Using PET-MAD-S 1.6 in UPET, the Poisson's ratio, transverse speed of sound and elastic constant C13 were calculated for 10 crystals of space group R3 that contain nitrogen, and the results are tabulated below.

| crystal | Poisson's ratio | transverse speed of sound (km/s) | C13 (GPa) |
|---|---|---|---|
| Si3Ge3N8 | 0.2685 | 5.304 | 117.2 |
| TaWMoN3 | 0.2857 | 3.251 | 171.8 |
| Ga2BN3 | 0.2563 | 4.927 | 108.1 |
| Zr6CN3 | 0.2262 | 4.124 | 100.1 |
| Ge3Sn3N8 | 0.3046 | 3.303 | 88.6 |
| Hf3Ge3N8 | 0.4280 | 1.750 | 134.1 |
| Ga2In2N3F3 | 0.2883 | 2.854 | 26.7 |
| Zr3Ge3N8 | 0.2563 | 3.541 | 61.4 |
| Zr3Si3N8 | 0.2816 | 4.238 | 90.7 |
| Si3Pb3N8 | 0.3557 | 2.487 | 112.1 |

Of all the entries, TaWMoN3 has the highest elastic constant C13, at 171.8 GPa. The lowest elastic constant C13, 26.7 GPa, is found for Ga2In2N3F3. The data show no evident relation between the Poisson's ratio and the elastic constant C13. Compare TaWMoN3 and Ga2In2N3F3: close in Poisson's ratio (0.2857, 0.2883), they are well apart in elastic constant C13 (171.8 GPa, 26.7 GPa).